### Elemental crystals, with calculated density and volume per atom

VASP was used to calculate the density and volume per atom of 14 elemental crystals with PBEsol+D3(BJ), and the results were entered in the table.

| crystal | structure | density (g/cm³) | volume per atom (Å³) |
|---|---|---|---|
| Hg | hcp | 15.29 | 21.78 |
| Ni | hcp | 9.61 | 10.14 |
| Fe | bcc | 8.80 | 10.54 |
| Sb | I4/mmm | 8.06 | 25.08 |
| Sn | I4_1/amd | 7.65 | 25.76 |
| Zr | bcc | 7.32 | 20.70 |
| Ge | I4_1/amd | 6.82 | 17.69 |
| As | P1 | 6.20 | 20.06 |
| Sn | diamond | 5.82 | 33.87 |
| Ge | diamond | 5.43 | 22.22 |
| Si | diamond | 2.37 | 19.66 |
| C | C2/m | 2.33 | 8.55 |
| C | Cmme | 2.32 | 8.61 |
| Rb | I4/mmm | 1.80 | 78.62 |

No clear relation between the density and the volume per atom appeared in this table. The density of each crystal followed from its mean atomic mass in u divided by its volume per atom in Å³, times 1.6605 for a result in g/cm³. The density ranged from 1.80 g/cm³ for Rb to 15.29 g/cm³ for Hg.